## Crystals of space group R3m: Young's modulus, bulk modulus, formation energy and volume per atom

Here are Young's modulus, bulk modulus, formation energy and volume per atom of 9 crystals of space group R3m. Every number comes from a MACE-MPA-0 calculation in MACE.

| crystal | Young's modulus (GPa) | bulk modulus (GPa) | formation energy (eV/atom) | volume per atom (Å³) |
|---|---|---|---|---|
| BaSrHf6O12 | 70.38 | 121.2 | -2.98 | 13.485 |
| ZrHfSn2O6 | 120.90 | 115.8 | -2.64 | 15.189 |
| CsLiTaNbO6 | 68.83 | 88.0 | -2.55 | 14.153 |
| CaZrPI | 62.80 | 42.9 | -1.10 | 25.183 |
| Mg2Pb3SeS4 | 68.44 | 54.6 | -0.83 | 23.960 |
| HfTa7C5 | 269.38 | 257.2 | -0.64 | 13.236 |
| GeBiSbTe4 | 23.73 | 38.9 | -0.04 | 31.313 |
| Mn3Ni2Pd2 | 190.84 | 143.4 | 0.05 | 12.861 |
| MgSnSeC | 45.32 | 53.8 | 0.28 | 22.019 |

In most cases, the crystal with the higher bulk modulus also has the higher Young's modulus. Compare BaSrHf6O12 with ZrHfSn2O6: bulk modulus 121.2 GPa against 115.8 GPa, so BaSrHf6O12 has the higher bulk modulus. Its Young's modulus, 70.38 GPa, is still lower than the 120.90 GPa of ZrHfSn2O6.